## Band gap and surface energy of films that contain sulfur

This brief covers 8 films that contain sulfur. Their band gap and surface energy were calculated with PBEsol, run in VASP 6.6.1.

| crystal | crystal structure | film | band gap (eV) | surface energy (J/m²) |
|---|---|---|---|---|
| BaZrS3(100) | Pnma | 7.1 Å | 1.6 | 0.5 |
| Pd4S(001) | P-42_1c | 8.3 Å | 0.0 | 1.6 |
| NbS2(001) | rutile | 4.9 Å | 0.0 | 1.1 |
| Zn5SeS4(010) | Cm | 7.7 Å | 2.4 | 0.5 |
| AlTlSeS(11-20) | R3m | 7.3 Å | 1.1 | 0.2 |
| NiS(101) | P4_2/mmc | 11.4 Å | 0.0 | 0.7 |
| CrCuS2(11-20) | R3m | 6.9 Å | 0.0 | 0.7 |
| MgZn2CdS4(11-20) | P3m1 | 3.9 Å | 2.9 | 0.4 |

Values of surface energy range from 0.2 J/m² for AlTlSeS(11-20) to 1.6 J/m² for Pd4S(001). On the whole, the surface energy falls as the band gap rises. Zn5SeS4(010) and AlTlSeS(11-20) run against this: Zn5SeS4(010) has the larger band gap (2.4 eV against 1.1 eV), yet its surface energy is higher, 0.5 J/m² against 0.2 J/m².